This table covers 17 crystals of space group I-4m2. The columns give mean nearest-neighbour distance and density, calculated with PBEsol in SIESTA 5.4.2. The mean atomic mass is not a calculated result. It follows from the formula. Some of these crystals exist only on paper. Calculations of this kind cannot tell which ones can be made.

```
crystal    mean nearest-neighbour distance (Å)  mean atomic mass (u)  density (g/cm³)
Hf2TiSiO8                                1.782                 46.74            6.831
LiZnInS2                                 2.582                 50.25            4.211
Ga3As2P                                  2.426                 65.00            4.849
Al2GaSb3                                 2.673                 81.49            4.597
CoSbO4                                   1.926                 40.78            5.669
Al3AsN2                                  2.027                 30.65            3.673
Ga3SbAs2                                 2.513                 80.13            5.322
CdHg4S5                                  2.555                107.51            6.935
Al2InAs3                                 2.501                 65.59            4.389
LaMnRuSi2                                2.554                 70.22            6.814
Si2C                                     1.992                 22.73            2.889
Al5As3P2                                 2.423                 42.16            3.151
In2GeTe4                                 2.928                116.10            6.382
CdHg4Se5                                 2.674                130.96            7.362
TlAuTe2                                  2.901                164.14            9.370
Ge4C                                     2.261                 60.51            5.475
In3AsN2                                  2.282                 74.57            6.344
```

The density is highest for TlAuTe2 (9.370 g/cm³) and lowest for Si2C (2.889 g/cm³). A higher density mostly goes with a higher mean atomic mass. Hf2TiSiO8 does not follow this. Its density is higher than that of Al2GaSb3, 6.831 g/cm³ against 4.597 g/cm³. Yet its mean atomic mass is lower: 46.74 u against 81.49 u. Al2GaSb3 is less dense than Hf2TiSiO8 although its atoms are heavier. They take up more room (29.439 Å³ per atom against 11.363 Å³). That is the whole reason, since density is mean atomic mass over volume per atom. Of the crystals in the table, 4 contain aluminium. Mean density of this group: 3.953 g/cm³. Mean density of the others: 6.035 g/cm³. Compare Hf2TiSiO8 and CdHg4S5. The density is 6.831 g/cm³ and 6.935 g/cm³, nearly equal. The mean atomic mass is 46.74 u and 107.51 u, clearly different.